What the table holds is the formation energy and lattice parameter a of 10 crystals of space group I-43m that contain silicon, and every value comes from a PBE calculation run in VASP 6.6.1.

```
crystal       formation energy (eV/atom)   a (Å)
Ca3Mn4Si4                         −0.342   7.356
Na3Co4Si4                         −0.201   7.045
Ni3Si3Pb2P6                       −0.080   9.952
Sm3Ni4Si4                         −0.707   7.227
Sr3Co4Si4                         −0.426   7.338
Cd2Ni3Si3P6                       −0.072   9.789
La6Mn6Si17                        −0.060  10.669
Ni3Pd2Si3As6                       0.001   9.973
Cd2Ni3Si3As6                       0.023  10.181
Ni3Si3Ge2As6                       0.002  10.055
```

If we look down the formation energy column, Cd2Ni3Si3As6 has the highest formation energy, 0.023 eV/atom, while Sm3Ni4Si4 has the lowest formation energy, −0.707 eV/atom. Most of the time, the crystal with the larger lattice parameter a is also the one with the higher formation energy. One exception is Sr3Co4Si4 against Na3Co4Si4: Sr3Co4Si4 has the larger lattice parameter a (7.338 Å against 7.045 Å), yet its formation energy is lower, −0.426 eV/atom against −0.201 eV/atom. A further pair goes against the trend. Comparing La6Mn6Si17 with Ni3Si3Ge2As6, the lattice parameter a is 10.669 Å against 10.055 Å, so La6Mn6Si17 has the larger lattice parameter a, while its formation energy comes out lower: −0.060 eV/atom against 0.002 eV/atom. A pair worth pointing out is Ca3Mn4Si4 and Sm3Ni4Si4, whose lattice parameter a is nearly equal at 7.356 Å and 7.227 Å while their formation energy clearly isn't, at −0.342 eV/atom and −0.707 eV/atom. On average, the 3 crystals that contain arsenic come to a formation energy of 0.009 eV/atom, while the remaining crystals average −0.270 eV/atom.